Calculations with LDA in GPAW 26.7.0 provide the band gaps of the 7 crystals that contain hafnium shown in the table below. Relaxation of the crystal structures was carried out in advance with PBEsol. Of the quantities listed, only the mean atomic mass is independent of the calculations, since it is fixed by the formula.

```
crystal,structure,band gap (eV),mean atomic mass (u)
HfPtSi2,Pmmm,0.0,107.4
HfVSiC,R3m,0.0,67.4
Zr2HfC3,Immm,0.0,66.2
Ba2ZrHfO6,Fm-3m,3.3,64.0
Ce2HfO6,P-3m1,1.7,61.6
Y2Hf2O7,C2/m,4.2,58.8
HfSi2SnO8,P3m1,2.9,40.1
```

The mean band gap is 3.0 eV among the 4 crystals that contain oxygen and 0.0 eV among those that do not. A larger band gap is, for the most part, accompanied by a lower mean atomic mass. Ba2ZrHfO6 departs from this trend. Its band gap is larger than that of Ce2HfO6 (3.3 eV against 1.7 eV), yet its mean atomic mass is higher (64.0 u against 61.6 u). Measured band gaps are usually larger than those obtained with LDA.